The table lists 15 crystals that contain molybdenum. For each one it gives the density, formation energy and mean nearest-neighbour distance. All values were calculated with PET-OMAD-S in UPET.

| crystal | structure | density (g/cm³) | formation energy (eV/atom) | mean nearest-neighbour distance (Å) |
|---|---|---|---|---|
| NbMo3N4 | C2/m | 9.05 | -0.7667 | 2.15 |
| TaWMoN3 | P3m1 | 13.61 | -0.7337 | 2.17 |
| ZrTiMo2Si4 | Pm | 6.25 | -0.6261 | 2.50 |
| Ta2Ru3MoSi3 | Amm2 | 11.01 | -0.6089 | 2.47 |
| Ta2MoB6 | R-3m | 10.84 | -0.5885 | 1.98 |
| WMo5N6 | C2/m | 10.54 | -0.5885 | 2.15 |
| HfMoAs4 | Cm | 8.89 | -0.5254 | 2.60 |
| Nb2MoSi4Ge2 | Cm | 6.84 | -0.4759 | 2.65 |
| Ti2WMoSi4 | Pmm2 | 7.08 | -0.4217 | 2.60 |
| TiMoC2 | P3m1 | 5.97 | -0.0984 | 2.05 |
| WMoGe2 | P2_1 | 11.65 | -0.0933 | 2.49 |
| Al2Mo | Fmmm | 5.44 | -0.0628 | 2.67 |
| WMo5 | P2/m | 11.93 | -0.0015 | 2.71 |
| Pd2Mo | I4/mmm | 11.52 | 0.0193 | 2.70 |
| TaW14Mo | I-42m | 18.45 | 0.0900 | 2.58 |

The formation energy does not tell you much about the density here. We see no clear trend. Take the 4 crystals that contain tantalum. On average, their density is 13.48 g/cm³. The other crystals average 8.65 g/cm³.